This entry collects band gaps of 12 crystals of space group Pm. We calculated everything with PBE, using GPAW. All geometries had been relaxed with rev-vdW-DF2 before this step. Mean atomic mass comes straight from the formula, not from the calculations.

```
crystal      mean atomic mass (u)  band gap (eV)
WSiP2O8                      33.5          0.981
WSiAs2O8                     40.8          2.095
WSiSb2O8                     48.6          1.967
WSiBi2O8                     63.2          1.642
MoTeS                        85.2          0.385
ZrPbSeS2                     88.3          0.000
Ge2Sn2TeSe3                  93.4          0.450
Mo4Te5Se3                   104.9          0.652
Mo4Te7Se                    113.0          0.677
ReTeS                       115.3          0.000
WMoTe2Se2                   115.5          0.000
SnPb3TeSe3                  138.1          0.000
```

On the whole, crystals with a larger band gap have a lower mean atomic mass, though not every pair follows this. Compare Mo4Te7Se with MoTeS: band gap is 0.677 eV and 0.385 eV, mean atomic mass is 113.0 u and 85.2 u. So Mo4Te7Se has the larger band gap but the higher mean atomic mass.

Expect the PBE band gaps to be smaller than measured ones, as they usually are.